### Crystals of three elements: minimum direct gaps

The calculations used LDA as implemented in FLEUR. They were carried out for 15 crystals of three elements. The table gives the resulting minimum direct gaps. The geometries come from a prior relaxation with rev-vdW-DF2. The mean atomic mass was taken from the formula. The calculations do not affect it.

```
crystal,minimum direct gap (eV),mean atomic mass (u)
MgPbI4 (R-3m),1.76,123.2
SnPbO2 (P4/nmm),1.60,89.5
BiSeCl (P6_3mc),1.16,107.8
MgSnS2 (P4mm),1.12,51.8
ZrSeS (P-3m1),1.11,67.4
Sc2Ge2O5 (P-3m1),0.99,35.0
PbSnS2 (Pmn2_1),0.98,97.5
Zn2GeTe3 (P3m1),0.92,97.7
Sn2H2Se (C2/m),0.89,63.7
GeSnSe2 (Pmn2_1),0.77,87.3
Sn2SeS (Pmc2_1),0.76,87.1
Ge2SeS (Amm2),0.70,64.1
CdSn3S4 (C2/m),0.58,74.6
SnBi4Te7 (P-3m1),0.26,154.0
GaInSe2 (P-6m2),0.26,85.6
```

A crystal's minimum direct gap gives no clear hint of its mean atomic mass in this set. The mean minimum direct gap is 1.45 eV for the 3 crystals that contain lead. For the rest it is 0.79 eV.